# Computed density of states near the Fermi level, Fermi velocity and volume per atom in a set of crystals of two elements

The table below lists density of states near the Fermi level, Fermi velocity and volume per atom for 18 crystals of two elements, calculated with PBE in VASP. Mean atomic masses follow from the formulas alone and are not part of the computed results.

| crystal | structure | DOS within 0.2 eV of the Fermi level (states/eV per atom) | mean Fermi velocity (×10⁵ m/s) | mean atomic mass (u) | volume per atom (Å³) |
|---|---|---|---|---|---|
| Zn3Sn | I4/mmm | 0.39 | 12.87 | 78.7 | 18.674 |
| In2Au | antifluorite | 0.35 | 11.57 | 142.2 | 24.962 |
| Al2Cu | I4/mmm | 0.34 | 11.50 | 39.2 | 14.701 |
| MgAg | R-3m | 0.32 | 11.28 | 66.1 | 19.015 |
| In2Pd | R3m | 0.43 | 7.51 | 112.0 | 21.583 |
| InTe2 | P-3m1 | 0.59 | 7.34 | 123.3 | 31.098 |
| NaAu | Fd-3m | 0.32 | 7.26 | 110.0 | 20.545 |
| CdAs | wurtzite | 0.55 | 6.16 | 93.7 | 27.538 |
| Nb3W | Fm-3m | 1.10 | 5.71 | 115.6 | 17.460 |
| ZrW | Cmmm | 1.25 | 5.01 | 137.5 | 18.626 |
| NbRu3 | Cu3Au type | 1.15 | 4.77 | 99.0 | 14.744 |
| TaC | NiAs type | 0.42 | 4.71 | 96.5 | 11.826 |
| CuS | NiAs type | 0.76 | 4.39 | 47.8 | 14.961 |
| CoRh | CsCl type | 1.40 | 3.13 | 80.9 | 13.072 |
| FeTe | NiAs type | 1.00 | 2.72 | 91.7 | 18.693 |
| TiAl | CsCl type | 1.18 | 2.68 | 37.4 | 16.157 |
| Co3Ru | C2/m | 1.67 | 2.41 | 69.5 | 11.606 |
| HoAs | rock salt | 8.57 | 0.31 | 119.9 | 24.769 |

In general, the density of states near the Fermi level is lower where the Fermi velocity is higher. ZrW and FeTe do not follow the tendency. The Fermi velocity is 5.01 ×10⁵ m/s for ZrW and 2.72 ×10⁵ m/s for FeTe, so higher for ZrW, while the density of states near the Fermi level of ZrW (1.25 states/eV per atom) is higher than that of FeTe (1.00 states/eV per atom).